# Films with (001) faces compared by mean nearest-neighbour distance, band gap and electron affinity

Here we give calculated mean nearest-neighbour distance, band gap and electron affinity for 18 films with (001) faces. All values come from r2SCAN runs in the unnamed code.

```json
[
  {"crystal": "NaIO4(001)", "crystal structure": "I4_1/a", "film": "8.5 Å", "mean nearest-neighbour distance (Å)": 1.8888, "band gap (eV)": 2.943, "electron affinity (eV)": 5.7},
  {"crystal": "GeO2(001)", "crystal structure": "P4_12_12", "film": "10.8 Å", "mean nearest-neighbour distance (Å)": 1.7178, "band gap (eV)": 2.809, "electron affinity (eV)": 5.5},
  {"crystal": "CdO(001)", "crystal structure": "rock salt", "film": "18.8 Å", "mean nearest-neighbour distance (Å)": 2.3484, "band gap (eV)": 0.203, "electron affinity (eV)": 4.8},
  {"crystal": "TiO2(001)", "crystal structure": "I4_1/amd", "film": "11.9 Å", "mean nearest-neighbour distance (Å)": 1.9314, "band gap (eV)": 1.770, "electron affinity (eV)": 4.7},
  {"crystal": "NbGaO4(001)", "crystal structure": "P2/c", "film": "9.9 Å", "mean nearest-neighbour distance (Å)": 1.8843, "band gap (eV)": 3.051, "electron affinity (eV)": 4.2},
  {"crystal": "AgCl(001)", "crystal structure": "rock salt", "film": "11.1 Å", "mean nearest-neighbour distance (Å)": 2.7387, "band gap (eV)": 1.675, "electron affinity (eV)": 4.1},
  {"crystal": "SiGeO4(001)", "crystal structure": "P2_1/c", "film": "9.4 Å", "mean nearest-neighbour distance (Å)": 1.7196, "band gap (eV)": 3.514, "electron affinity (eV)": 3.9},
  {"crystal": "HfO2(001)", "crystal structure": "Pbca", "film": "5.1 Å", "mean nearest-neighbour distance (Å)": 2.0048, "band gap (eV)": 3.732, "electron affinity (eV)": 3.9},
  {"crystal": "SrCoGe2O6(001)", "crystal structure": "C2/c", "film": "5.3 Å", "mean nearest-neighbour distance (Å)": 1.8243, "band gap (eV)": 1.496, "electron affinity (eV)": 3.6},
  {"crystal": "PbSe(001)", "crystal structure": "rock salt", "film": "9.4 Å", "mean nearest-neighbour distance (Å)": 2.9864, "band gap (eV)": 1.078, "electron affinity (eV)": 3.5},
  {"crystal": "CO2(001)", "crystal structure": "P4_12_12", "film": "4.2 Å", "mean nearest-neighbour distance (Å)": 1.2861, "band gap (eV)": 5.943, "electron affinity (eV)": 3.5},
  {"crystal": "PbS(001)", "crystal structure": "rock salt", "film": "15.0 Å", "mean nearest-neighbour distance (Å)": 2.8348, "band gap (eV)": 1.081, "electron affinity (eV)": 3.3},
  {"crystal": "SrMoO4(001)", "crystal structure": "I4_1/a", "film": "9.1 Å", "mean nearest-neighbour distance (Å)": 1.8999, "band gap (eV)": 4.143, "electron affinity (eV)": 3.3},
  {"crystal": "HfTiO4(001)", "crystal structure": "P2/c", "film": "5.1 Å", "mean nearest-neighbour distance (Å)": 1.9148, "band gap (eV)": 3.331, "electron affinity (eV)": 3.0},
  {"crystal": "KAgSiO3(001)", "crystal structure": "C2/c", "film": "7.5 Å", "mean nearest-neighbour distance (Å)": 1.8762, "band gap (eV)": 2.730, "electron affinity (eV)": 2.7},
  {"crystal": "Sr3SiO(001)", "crystal structure": "Pnma", "film": "10.6 Å", "mean nearest-neighbour distance (Å)": 2.6361, "band gap (eV)": 0.293, "electron affinity (eV)": 1.6},
  {"crystal": "Sr2NF(001)", "crystal structure": "Fd-3m", "film": "13.2 Å", "mean nearest-neighbour distance (Å)": 2.5575, "band gap (eV)": 1.199, "electron affinity (eV)": 1.3},
  {"crystal": "Li2O(001)", "crystal structure": "Pnma", "film": "14.6 Å", "mean nearest-neighbour distance (Å)": 1.9063, "band gap (eV)": 3.128, "electron affinity (eV)": 0.9}
]
```

Of all entries, NaIO4(001) has the largest electron affinity, at 5.7 eV, and Li2O(001) the smallest, at 0.9 eV. Comparing mean nearest-neighbour distance with electron affinity across the table reveals no clear pattern. Compare TiO2(001) and Li2O(001). Their mean nearest-neighbour distances are close, 1.9314 Å and 1.9063 Å, yet their electron affinities are 4.7 eV and 0.9 eV. Taken as a group, the 4 crystals that contain strontium have a mean electron affinity of 2.5 eV, while the others have one of 3.8 eV.